### Computed band gaps across crystals of space group I-42d

Calculations with HSE06, carried out in the unnamed code, give the band gaps of the 7 crystals of space group I-42d listed below. Relaxed structures were taken from a prior step with r2SCAN. Derived from the formula alone, the mean atomic mass is not a calculated result.

| crystal | mean atomic mass (u) | band gap (eV) |
|---|---|---|
| ZnSiAs2 | 60.8 | 1.8 |
| ZnSnSb2 | 106.9 | 0.5 |
| InSn3 | 117.7 | 0.0 |
| ZnSnP2 | 61.5 | 1.7 |
| GeSn3 | 107.2 | 0.0 |
| ZnSnAs2 | 83.5 | 0.7 |
| ZnSnN2 | 53.0 | 1.2 |

In most cases, a crystal with a larger band gap has a lower mean atomic mass. For ZnSiAs2 and ZnSnN2 the tendency does not hold. With 1.8 eV, the band gap of ZnSiAs2 is larger than the 1.2 eV of ZnSnN2, yet its mean atomic mass, 60.8 u, is higher than 53.0 u.